**Calculated band gap, volume per atom, effective hole mass and density of crystals that contain tin**

Runs with LDA in CP2K 2026.2 give the band gap, volume per atom, effective hole mass and density of 11 crystals that contain tin shown below.

| crystal | structure | band gap (eV) | volume per atom (Å³) | hole mass (mₑ) | density (g/cm³) |
|---|---|---|---|---|---|
| ZrTiSn2O6 | P4mm | 0.933 | 13.0 | 0.445 | 6.06 |
| Si2GeSn3N8 | Cm | 1.423 | 10.7 | 0.709 | 6.64 |
| MgSnO3 | R-3 | 2.884 | 11.1 | 1.916 | 5.74 |
| Sc2SnPbO6 | R3 | 2.216 | 12.5 | 2.601 | 6.79 |
| TiSi4Sn3S16 | I-4m2 | 0.349 | 21.4 | 1.052 | 3.32 |
| Si3SnC4 | P-43m | 1.699 | 11.2 | 0.582 | 4.64 |
| ZrSnO3 | P4mm | 1.247 | 13.9 | 0.481 | 6.17 |
| TiSnO3 | P4mm | 0.817 | 12.4 | 0.426 | 5.75 |
| Si3Ge2SnN8 | Pm | 3.107 | 11.6 | 1.194 | 4.69 |
| Si5Sn3 | P-43m | 0.551 | 24.1 | 0.178 | 4.27 |
| ZrSiGeSnO8 | Imm2 | 2.122 | 10.2 | 1.564 | 5.93 |

The band gap is largest for Si3Ge2SnN8, at 3.107 eV, and smallest for TiSi4Sn3S16, at 0.349 eV. As a rule, where the effective hole mass is larger, the band gap is larger too.

Compare TiSi4Sn3S16 with ZrTiSn2O6: the effective hole mass of TiSi4Sn3S16 is larger at 1.052 mₑ (against 0.445 mₑ), but its band gap of 0.349 eV is smaller than the 0.933 eV of ZrTiSn2O6. Averaged over the 3 crystals that contain titanium, the band gap is 0.700 eV. The others average 1.906 eV.